Computed formation energy and net spin moment per atom for crystals that contain arsenic

I computed the formation energy and net spin moment per atom of 9 crystals that contain arsenic at the PBE+D3(BJ) level with GPAW 26.7.0, and the table below summarizes the values.

```
crystal            formation energy (eV/atom)  net moment per atom (μB)
VSbAs2I2 (P-6m2)                       -0.099                      0.16
VAlAs2I2 (Amm2)                        -0.216                      0.00
VSbAs2Cl2 (P3m1)                       -0.223                      0.12
VInAs2I2 (Cm)                          -0.244                      0.15
VSbAs2Cl2 (P-6m2)                      -0.245                      0.13
VAlAs2I2 (Cm)                          -0.275                      0.15
VBiAs2Br2 (Pmm2)                       -0.315                      0.00
VAsCl (Amm2)                           -0.492                      0.00
ZrVAs2Cl2 (Pm)                         -0.755                      0.16
```

In this set, the formation energy is highest for VSbAs2I2 and lowest for ZrVAs2Cl2. For these crystals, knowing the net spin moment per atom says little about the formation energy. I find a mean formation energy of -0.429 eV/atom for the 4 crystals that contain chlorine, and -0.230 eV/atom for the rest.